## Elastic constant C11, shear modulus and mean nearest-neighbour distance across crystals of space group R3m

For 11 crystals of space group R3m we have calculated the elastic constant C11, shear modulus and mean nearest-neighbour distance with PET-MAD-S 1.6+D3(BJ), and the runs were done in UPET. The results are tabulated below.

| crystal | C11 (GPa) | shear modulus (GPa) | mean nearest-neighbour distance (Å) |
|---|---|---|---|
| MgHgTeSe | 66.71 | 14 | 2.684 |
| GaInTe2 | 64.75 | 15 | 2.686 |
| In2SeS | 75.67 | 16 | 2.583 |
| ZnTe | 84.45 | 24 | 2.627 |
| In5As2P3 | 105.92 | 27 | 2.565 |
| ZnSe | 105.17 | 29 | 2.439 |
| ZnS | 126.22 | 33 | 2.322 |
| Al3Ga2As5 | 131.58 | 41 | 2.443 |
| AlGa4As5 | 129.41 | 41 | 2.442 |
| Sc4GaN5 | 236.19 | 50 | 2.046 |
| Si6SnC7 | 420.23 | 155 | 1.890 |

For shear modulus, the extremes are Si6SnC7 at 155 GPa and MgHgTeSe at 14 GPa, the former being the highest and the latter the lowest in the set. Shear modulus and elastic constant C11 broadly go together here: a higher shear modulus usually comes with a higher elastic constant C11.

GaInTe2 goes against this: its shear modulus is higher than that of MgHgTeSe (15 GPa against 14 GPa), yet its elastic constant C11 is lower (64.75 GPa against 66.71 GPa). With just one element replaced by the next in its group, the shear modulus goes down step by step: ZnS 33 GPa, ZnSe 29 GPa, ZnTe 24 GPa.